**A computational survey of elastic constant C11, elastic constant C44 and density in crystals that contain silver**

Calculated values of the elastic constant C11, elastic constant C44 and density are presented for 16 crystals that contain silver. The calculations were carried out with the unnamed plane-wave code at the PBEsol level.

| crystal | structure | C11 (GPa) | C44 (GPa) | density (g/cm³) |
|---|---|---|---|---|
| AgPt7 | Fm-3m | 347 | 100 | 20.201 |
| AgPt | P4/mmm | 324 | 61 | 15.995 |
| AlGaAg2O4 | R-3m | 271 | 18 | 6.836 |
| AgMo3 | P4/mmm | 258 | 102 | 10.445 |
| GaAg2Au | P-6m2 | 166 | 30 | 12.085 |
| Al2NiAg | Heusler | 165 | 77 | 6.663 |
| Cu3Ag3Sn2 | P-6m2 | 147 | 44 | 9.667 |
| AlNiAg2 | F-43m | 140 | 48 | 8.651 |
| InCuAgPd | F-43m | 135 | 66 | 10.403 |
| MgAg2 | cubic Laves | 110 | 40 | 7.057 |
| NaAg2 | P6/mmm | 101 | 7 | 6.935 |
| YMgAg | P-62m | 78 | 22 | 5.413 |
| KNa2AgO2 | I4mm | 70 | 1 | 3.425 |
| GaAgTe2 | I-42d | 66 | 25 | 6.023 |
| AgInTe2 | P-4m2 | 65 | 20 | 6.010 |
| LaAg | CsCl type | 63 | 24 | 7.754 |

Of the crystals considered, AgPt7 has the highest elastic constant C11, at 347 GPa, whereas LaAg has the lowest, at 63 GPa. In broad terms, the elastic constant C11 tends to be higher where the density is higher. InCuAgPd and AlGaAg2O4 run counter to this tendency. The density of InCuAgPd (10.403 g/cm³) exceeds that of AlGaAg2O4 (6.836 g/cm³), whereas the elastic constant C11 of InCuAgPd (135 GPa) is lower than that of AlGaAg2O4 (271 GPa). For AgMo3 and InCuAgPd, the density differs only slightly (10.445 g/cm³ versus 10.403 g/cm³), while the elastic constant C11 differs clearly (258 GPa versus 135 GPa).